Band gaps of crystals that contain aluminium from calculation

For 8 crystals that contain aluminium, we calculated the band gaps with PBE0@PBE, using GPAW 26.7.0. The results are given below. The geometries entering these calculations had been relaxed with r2SCAN. Mean atomic masses are obtained from the formula and are not results of the calculations.

<table>
<tr><th>crystal</th><th>mean atomic mass (u)</th><th>band gap (eV)</th></tr>
<tr><td>KAlSiO4 (P31c)</td><td>22.59</td><td>7.133</td></tr>
<tr><td>GaAl3N4 (Cc)</td><td>25.84</td><td>5.181</td></tr>
<tr><td>Al2Se3 (Cc)</td><td>58.18</td><td>3.587</td></tr>
<tr><td>AlAuSeS (Cc)</td><td>83.75</td><td>2.831</td></tr>
<tr><td>AlIn2N3 (Imm2)</td><td>49.77</td><td>2.174</td></tr>
<tr><td>Al2Ga2SbAs2P (Ama2)</td><td>62.00</td><td>2.050</td></tr>
<tr><td>Al2GaInSbAs3 (Cm)</td><td>73.13</td><td>1.856</td></tr>
<tr><td>AlGa4Sb5 (Imm2)</td><td>91.47</td><td>1.428</td></tr>
</table>

The mean atomic mass mostly decreases as the band gap increases. Compared with Al2Ga2SbAs2P, AlAuSeS has a larger band gap (2.831 eV against 2.050 eV) but a higher mean atomic mass (83.75 u against 62.00 u), contrary to the trend.